## Density of states near the Fermi level and work function computed for a set of films with (10-10) faces

The table below lists the density of states near the Fermi level and work function of 13 films with (10-10) faces, all calculated with LDA in CP2K. We did not relax the structures again here. They come from an earlier relaxation with r2SCAN.

```
crystal,crystal structure,film,DOS within 0.2 eV of the Fermi level (states/eV per atom),work function (eV)
MgSc2N(10-10),P6_3/mmc,13.9 Å,0.95,3.2
Ti2GaC(10-10),P6_3/mmc,10.5 Å,0.66,3.8
Zr6ZnSb2(10-10),P-62m,13.2 Å,1.01,4.0
Sc2CO(10-10),R-3m,4.6 Å,0.35,4.0
ScAgGe(10-10),P-62m,13.8 Å,0.42,4.0
Zr6GeBi2(10-10),P-62m,19.8 Å,0.69,4.1
Ti3Al2Mo(10-10),P-3m1,3.9 Å,1.33,4.1
Cr2N(10-10),P-31m,4.1 Å,1.29,4.1
ZrS(10-10),NiAs type,11.6 Å,0.53,4.1
MgGa3Ni4(10-10),R-3m,3.6 Å,0.53,4.1
Al5Mo(10-10),P6_322,4.2 Å,0.73,4.6
Ni2Cu7(10-10),P-31m,15.0 Å,0.56,4.7
Cu2Ag(10-10),P-3m1,4.7 Å,0.39,4.9
```

No crystal in the table has a density of states near the Fermi level above that of Ti3Al2Mo(10-10) (1.33 states/eV per atom) or below that of Sc2CO(10-10) (0.35 states/eV per atom). As far as this table goes, the work function and the density of states near the Fermi level are not related in any obvious way.